For this exercise we took 13 point defects in crystals that contain sulfur and calculated their defect formation energy and maximum shift of a host atom with MACE-MPA-0, using MACE 0.3.16. The results are in the table.

```
crystal     crystal structure                                                                               defect  defect formation energy (eV)  max. shift of a host atom (Å)
HfSiS                  P4/nmm                   S vacancy, −1% biaxial strain in the (001) plane, cell of 23 atoms                          3.52                          0.063
Cu3SbS4                 I-42m                                           Cu vacancy (site 1 of 2), cell of 31 atoms                          0.68                          0.063
Sr2SeS                 P4/nmm                                           Se vacancy (site 2 of 2), cell of 31 atoms                          4.74                          0.065
PdS2                        –                                            S-on-Pd antisite, sheet, cell of 24 atoms                          1.01                          0.109
GaInS2                      –                                           Ga-on-In antisite, sheet, cell of 36 atoms                         −0.39                          0.195
AgGaS2                  I-42d                                                         Ga vacancy, cell of 31 atoms                          4.21                          0.287
TlBiS2                   R-3m                                                  Bi-on-Tl antisite, cell of 28 atoms                          1.01                          0.309
Bi2Sb2Te5S                  –                                    Te vacancy (site 3 of 5), sheet, cell of 19 atoms                          1.00                          0.435
Pb2SeS                   R-3m                                                   S-on-Pb antisite, cell of 28 atoms                          2.19                          0.478
ZnS                    P6_3mc  S vacancy (site 2 of 2), −1.5% biaxial strain in the (0001) plane, cell of 31 atoms                          1.91                          0.627
ScCuS2                   P3m1                                            S vacancy (3-fold site), cell of 35 atoms                          2.83                          0.691
Sn2TeS3                  Ima2                                                     S interstitial, cell of 25 atoms                          0.84                          0.972
Cd4SeS3                  P3m1                                                     S interstitial, cell of 33 atoms                          1.37                          1.196
```

Looking down the defect formation energy column, we found the largest value for the Se vacancy in Sr2SeS (4.74 eV) and the smallest for the Ga-on-In antisite in GaInS2 (−0.39 eV). We also compared the maximum shift of a host atom with the defect formation energy, but in this table the two showed no clear relation.

The defects we considered were neutral. Their energies referred to atoms exchanged with the pure elements.